# Calculated formation energy and maximum zone-centre phonon frequency without LO shift of crystals that contain indium

All entries are calculated values: the formation energy and maximum zone-centre phonon frequency without LO shift of 9 crystals that contain indium, computed with SevenNet-0+D3(BJ) using SevenNet 0.13.0.

```
crystal	structure	formation energy (eV/atom)	max. phonon at Γ, no LO shift (cm⁻¹)
AlGaInN3	Cc	-0.7185	694.78
YAlInN3	I4mm	-0.8595	632.18
ScInN2	I4_1/amd	-1.0049	459.88
YScInN3	P3m1	-1.2687	546.32
InAsO4	P3_121	-1.3886	842.70
In2BrClO2	Pmm2	-1.4803	544.05
LiInO2	P4_12_12	-1.7622	601.86
ScIn3O6	P-3m1	-2.0732	602.03
Sc3InO6	Pc	-3.1268	620.64
```

Neither a rising nor a falling trend of the formation energy with the maximum zone-centre phonon frequency without LO shift can be identified in these data. Separating the 5 crystals that contain oxygen from the others gives mean formation energies of −1.9662 eV/atom and −0.9629 eV/atom, respectively. The highest formation energy in the table belongs to AlGaInN3 (−0.7185 eV/atom), the lowest formation energy to Sc3InO6 (−3.1268 eV/atom).